This table summarizes bulk modulus, elastic constant C33 and linear thermal expansion coefficient at 300 K of 12 crystals of two elements, as computed at the PET-OMAD-S level with UPET 0.3.1.

```
crystal  structure  bulk modulus (GPa)  C33 (GPa)  linear thermal expansion at 300 K (×10⁻⁶/K)
Si3Ge         P3m1                  82     180.14                                            2
NbW2        I4/mmm                 242     354.86                                            5
Ta2C     CdI2 type                 232     417.96                                            5
TaMo        P4/nmm                 216     319.57                                            6
V2Al        I4/mmm                 144     216.15                                            7
Ni4Mo         I4/m                 230     309.06                                            9
Al4Cu       I4/mmm                  84     120.98                                           15
LuAg2       I4/mmm                  89     146.77                                           15
SiSn2     I4_1/amd                  65     104.35                                           16
CdSe     NiAs type                  69     109.55                                           19
BaS3       P-42_1m                  40      65.77                                           22
BaO2        I4/mmm                  76     141.54                                           27
```

The data show a tendency for elastic constant C33 to be lower where linear thermal expansion coefficient at 300 K is larger. Compared with Si3Ge, TaMo has a larger linear thermal expansion coefficient at 300 K (6 ×10⁻⁶/K versus 2 ×10⁻⁶/K) and yet a higher elastic constant C33 (319.57 GPa versus 180.14 GPa). Across the set, linear thermal expansion coefficient at 300 K spans 2 ×10⁻⁶/K (Si3Ge) to 27 ×10⁻⁶/K (BaO2).